A table of crystals that contain zirconium: mean nearest-neighbour distance and density

Using PBEsol in Quantum ESPRESSO, we calculated the mean nearest-neighbour distance and density of 10 crystals that contain zirconium, and the results are collected in the table below. The mean atomic mass in the table is not a calculated result, but follows directly from each formula.

```
crystal        structure  mean nearest-neighbour distance (Å)  density (g/cm³)  mean atomic mass (u)
Sr2ZrSnO6           I4/m                                2.167            5.934                 48.12
SrMgZrHfO6          Pmm2                                2.085            5.647                 47.76
Zr2TaGeO8          P-4m2                                2.005            7.204                 47.00
MgZrO3               R-3                                2.037            4.707                 32.71
Sr4ZrHf2TiO12       P4/m                                2.127            6.614                 51.93
ZrHfTi4N6           C2/m                                2.120            7.441                 45.44
Zr10Al7            P-31m                                2.803            5.378                 64.77
Zr8N5              P-4m2                                2.217            6.998                 61.53
ZrS2              Pca2_1                                2.513            4.427                 51.78
Zr4HfN5             Immm                                2.260            8.703                 61.34
```

For density, Zr4HfN5 sits at the upper end of the table with 8.703 g/cm³ and ZrS2 at the lower end with 4.427 g/cm³. In this table, the density does not rise or fall in any consistent way with the mean nearest-neighbour distance. A mean density of 7.714 g/cm³ for the 3 crystals that contain nitrogen compares with 5.702 g/cm³ for all the others. Not all of these crystals have necessarily been made, and calculations like these cannot show whether they can be. Some exist only in theory.